# Results for films with (001) faces: band gap and electron affinity

Calculated band gap and electron affinity (method PBEsol, code GPAW 26.7.0) are tabulated for 14 films with (001) faces.

| crystal | crystal structure | film | band gap (eV) | electron affinity (eV) |
|---|---|---|---|---|
| SnO2(001) | P4_2/mnm | 4.8 Å | 0.547 | 5.7 |
| CsHgSe(001) | – | 7 Å, Cs at the surface | 1.032 | 1.4 |
| CsAgCl2(001) | – | 14 Å, Ag at the surface | 2.136 | 4.9 |
| TiO2(001) | Pnma | 4.5 Å | 2.231 | 4.2 |
| ScTaO4(001) | C2/m | 19.5 Å | 3.390 | 3.4 |
| MgO(001) | rock salt | 6.3 Å | 3.541 | 1.7 |
| ZrHfO4(001) | P2_1/c | 10.7 Å | 3.561 | 3.0 |
| CsI(001) | rock salt | 11.5 Å | 3.946 | 1.5 |
| PbF2(001) | P2_12_12_1 | 16.1 Å | 4.017 | 2.4 |
| RbBr(001) | rock salt | 13.6 Å | 4.258 | 1.6 |
| AlHO2(001) | Pa-3 | 4.8 Å | 4.335 | 2.5 |
| RbCl(001) | rock salt | 19.6 Å | 4.808 | 1.2 |
| NaBH4(001) | P4_2/nmc | 5.8 Å | 5.829 | 0.9 |
| LiCl(001) | rock salt | 12.8 Å | 5.909 | 1.1 |

The electron affinity ranges from 0.9 eV for NaBH4(001) to 5.7 eV for SnO2(001). Across the table, the electron affinity largely falls as the band gap rises. Compare ZrHfO4(001) and CsHgSe(001): band gap 3.561 eV and 1.032 eV, electron affinity 3.0 eV and 1.4 eV. Despite the larger band gap, ZrHfO4(001) has the larger electron affinity. A further exception: AlHO2(001) has the larger band gap (4.335 eV against 3.946 eV for CsI(001)), yet its electron affinity is larger (2.5 eV against 1.5 eV).